For 10 crystals of space group P-43m that contain nitrogen, the following table gives the Young's modulus, band gap and lattice parameter a as calculated with r2SCAN in the unnamed code.

| crystal | Young's modulus (GPa) | band gap (eV) | a (Å) |
|---|---|---|---|
| B4PN3 | 627 | 2.112 | 3.89 |
| ScAl3N4 | 231 | 3.758 | 4.50 |
| Al3InN4 | 266 | 3.010 | 4.52 |
| Ga3InN4 | 236 | 1.366 | 4.62 |
| Sc3AlN4 | 146 | 2.933 | 4.75 |
| AlIn3N4 | 180 | 0.842 | 4.83 |
| GaIn3N4 | 172 | 0.275 | 4.87 |
| Y3GaN4 | 93 | 0.765 | 5.08 |
| In4PN3 | 119 | 0.000 | 5.23 |
| In4P3N | 93 | 0.000 | 5.68 |

As a rule of thumb, the Young's modulus tends to be lower where the lattice parameter a is larger. There are exceptions. Not all crystals follow this pattern. The lattice parameter a is larger for Al3InN4 (4.52 Å) than for ScAl3N4 (4.50 Å), whereas the Young's modulus of Al3InN4 (266 GPa) is higher than that of ScAl3N4 (231 GPa).